# Point defects in crystals that contain oxygen: change in volume per atom, gap between filled and empty levels and distance to the site's neighbours

8 point defects in crystals that contain oxygen, change in volume per atom, gap between filled and empty levels and distance to the site's neighbours. All values calculated with HSE06 in the unnamed plane-wave code.

```
crystal,crystal structure,defect,change in volume (%),gap between filled and empty levels (eV),mean distance to neighbours (Å)
SrTiO3,I4/mcm,"Ba-doped, cell of 40 atoms",6.914,0.51,2.3236
LaTaO4,Cmc2_1,6.25% Se,5.290,3.53,2.5509
ZnSiO3,R-3,12.5% Sn,3.635,5.33,2.0213
GaAgO2,R-3m,14.3% Hg,1.433,0.00,2.2245
MgO,rock salt,"Pd-doped, cell of 54 atoms",1.101,3.28,2.1993
BiSeO,I4/mmm,"S-doped, cell of 30 atoms",-0.819,1.08,2.2164
Ba2SnO4,I4/mmm,"Si-doped, cell of 35 atoms",-3.244,4.30,1.8602
In2CdO4,spinel,25% Ga,-4.659,2.61,2.0402
```

The table shows a tendency toward a larger distance to the site's neighbours in crystals with a larger change in volume per atom. One exception: ZnSiO3 with 12.5% Sn, with change in volume per atom 3.635 %, has a distance to the site's neighbours of 2.0213 Å, while S-doped BiSeO, with change in volume per atom −0.819 %, has 2.2164 Å. So ZnSiO3 with 12.5% Sn has the larger change in volume per atom but its distance to the site's neighbours is smaller. Change in volume per atom: maximum 6.914 % (Ba-doped SrTiO3), minimum −4.659 % (In2CdO4 with 25% Ga).